This report covers 9 crystals of space group Imm2. Their formation energy, mean nearest-neighbour distance and density were obtained from PET-OMat-S calculations carried out in UPET 0.3.1 and are given in the following table. Unlike the other columns, the mean atomic mass was not calculated but derived from the formula.

```
crystal      formation energy (eV/atom)  mean nearest-neighbour distance (Å)  density (g/cm³)  mean atomic mass (u)
Si4GeSnC4                          0.22                                1.991            4.388                 35.17
Mg5ZnCdSe7                        −1.00                                2.736            4.778                 60.87
ZrHfRu3N5                         −0.46                                2.117            9.877                 64.30
Na2Bi2SeS3                        −0.70                                2.836            5.334                 79.89
Cd4HgS5                           −0.54                                2.572            5.116                 81.05
CrFeTe2                            0.02                                2.679            7.186                 90.76
ZnCd4Te5                          −0.46                                2.793            5.485                115.30
Cs2SnI4Br2                        −1.17                                3.103            4.187                116.88
Lu3CoPt2Bi3                       −0.78                                2.786           12.504                177.88
```

Crystals with a higher formation energy tend to have a smaller mean nearest-neighbour distance, although the relation is not strict. Na2Bi2SeS3 and Mg5ZnCdSe7 form an exception: the higher formation energy belongs to Na2Bi2SeS3 (−0.70 eV/atom, compared with −1.00 eV/atom), whereas its mean nearest-neighbour distance (2.836 Å) is larger than that of Mg5ZnCdSe7 (2.736 Å). Of the crystals in the table, Si4GeSnC4 has the highest formation energy, at 0.22 eV/atom, and Cs2SnI4Br2 the lowest, at −1.17 eV/atom.

Calculations of this type do not indicate whether each of these crystals can be synthesised. Some are known only on paper.